Table of formation energy, density and mean nearest-neighbour distance for crystals of space group Amm2

Listed here are formation energy, density and mean nearest-neighbour distance for 16 crystals of space group Amm2. The values were obtained from calculations with PET-MAD-S 1.6+D3(BJ) in UPET. Unlike the other columns, the mean atomic mass follows from the formula alone.

```
crystal     mean atomic mass (u)  formation energy (eV/atom)  density (g/cm³)  mean nearest-neighbour distance (Å)
AlB5N6                     13.76                     -1.1610             2.21                                1.469
Al4AsP3                    34.47                     -0.6820             2.75                                2.371
Al4SbP3                    40.33                     -0.5182             3.01                                2.402
MoGeP2F4                   38.31                     -1.2188             3.07                                1.894
RbAgB2F8                   30.58                     -2.8593             3.33                                1.606
TiMoN2F4                   30.98                     -2.1436             3.55                                1.793
Al2Ga2AsP3                 45.16                     -0.5854             3.63                                2.364
ScNbF8                     28.98                     -3.6490             4.09                                1.949
AlGaB2N4                   21.79                     -0.9590             4.45                                1.688
Ga4AsP3                    55.84                     -0.4919             4.52                                2.358
Ga4SbP3                    61.70                     -0.3746             4.68                                2.384
Al2Ga2As3N                 54.02                     -0.3969             4.69                                2.206
NbInF8                     35.97                     -3.0868             4.85                                1.973
In4SbP3                    84.25                     -0.2733             5.10                                2.577
GaInAs2                    83.60                     -0.3879             5.52                                2.496
Hg4Te2SeS                 146.07                     -0.1984             7.82                                2.661
```

Where the mean nearest-neighbour distance is larger, the mean atomic mass is usually higher too. An exception is seen for Al4AsP3 and Al2Ga2As3N: Al4AsP3 has the larger mean nearest-neighbour distance of the two (2.371 Å against 2.206 Å), yet its mean atomic mass is lower (34.47 u against 54.02 u). No monotonic trend in mean nearest-neighbour distance is found down the group in the series Al4SbP3 2.402 Å, Ga4SbP3 2.384 Å, In4SbP3 2.577 Å, in which only one element is varied. Calculations of this kind leave open whether all of these crystals can be made, and some of them exist only on paper.